Calculated electron affinity, ionisation energy and band gap of films that contain aluminium

For 9 films that contain aluminium, the table gives the electron affinity, ionisation energy and band gap as obtained from LDA calculations carried out with CP2K. The geometries entering these calculations come from an earlier relaxation with r2SCAN.

| crystal | crystal structure | film | electron affinity (eV) | ionisation energy (eV) | band gap (eV) |
|---|---|---|---|---|---|
| Al2GaInSb4(010) | Cm | 6.6 Å | 4.812 | 4.97 | 0.154 |
| Al2InBP4(11-20) | P3m1 | 9.4 Å | 4.246 | 5.15 | 0.907 |
| ScAlN2(110) | P4/mmm | 19.3 Å | 3.014 | 3.93 | 0.915 |
| AlInO3(11-20) | R3m | 6.5 Å | 5.236 | 6.78 | 1.548 |
| Al3Ga2As5(11-20) | R3m | 4.0 Å | 3.761 | 5.56 | 1.803 |
| Al4As3P(010) | Cm | 7.9 Å | 3.865 | 5.67 | 1.805 |
| Al5GaN6(10-10) | P31m | 4.7 Å | 3.595 | 5.56 | 1.963 |
| AlBN2(11-20) | P3m1 | 7.1 Å | 2.682 | 5.20 | 2.523 |
| Al2O3(11-20) | R3m | 9.1 Å | 3.551 | 6.87 | 3.323 |

Of the crystals listed, Al2O3(11-20) has the largest band gap, 3.323 eV, and Al2GaInSb4(010) the smallest, 0.154 eV. As a rule, though not always, a crystal with a larger band gap also has a higher ionisation energy. An exception is found in AlBN2(11-20) and AlInO3(11-20), where the crystal with the larger band gap, AlBN2(11-20) (2.523 eV against 1.548 eV), has the lower ionisation energy, 5.20 eV against 6.78 eV.